Films with (11-20) faces: calculated electron affinity and minimum direct gap

This table holds calculated values, not measured ones: the electron affinity and minimum direct gap of 13 films with (11-20) faces, obtained with PBEsol+D3 in GPAW 26.7.0. Before these calculations, I relaxed the crystal structures with PBE.

| crystal | crystal structure | film | electron affinity (eV) | minimum direct gap (eV) |
|---|---|---|---|---|
| LiO(11-20) | P6_3/mmc | 7.9 Å | 2.689 | 1.84 |
| GaInSbAs(11-20) | R3m | 8.8 Å | 3.896 | 0.77 |
| Ga2AsN(11-20) | R3m | 5.4 Å | 4.604 | 0.58 |
| Ga2PN(11-20) | P3m1 | 7.1 Å | 4.372 | 1.03 |
| CdHgSeS(11-20) | R3m | 8.6 Å | 4.706 | 1.00 |
| GaInAs2(11-20) | R3m | 6.3 Å | 4.618 | 0.72 |
| Ca2HN(11-20) | P-3m1 | 7.0 Å | 1.542 | 0.97 |
| LiAlO2(11-20) | R-3m | 12.7 Å | 2.283 | 3.61 |
| AlIn2AsP2(11-20) | P3m1 | 8.3 Å | 3.888 | 1.43 |
| Al2PN(11-20) | P3m1 | 8.7 Å | 3.962 | 1.03 |
| MgZnCdTe3(11-20) | P3m1 | 4.5 Å | 3.141 | 2.48 |
| AlGaInAs3(11-20) | P3m1 | 6.2 Å | 4.759 | 0.65 |
| MgSiN2(11-20) | P3m1 | 9.3 Å | 3.056 | 1.71 |

The minimum direct gap ranges from 0.58 eV for Ga2AsN(11-20) to 3.61 eV for LiAlO2(11-20). Crystals with a larger electron affinity mostly have a smaller minimum direct gap. The tendency does not hold for AlIn2AsP2(11-20) and Ca2HN(11-20). The electron affinity of AlIn2AsP2(11-20) is 3.888 eV and that of Ca2HN(11-20) is 1.542 eV, but the minimum direct gap of AlIn2AsP2(11-20), 1.43 eV, is larger than the 0.97 eV of Ca2HN(11-20). The mean minimum direct gap is 0.75 eV for the 5 crystals that contain gallium and 1.76 eV for all other crystals here.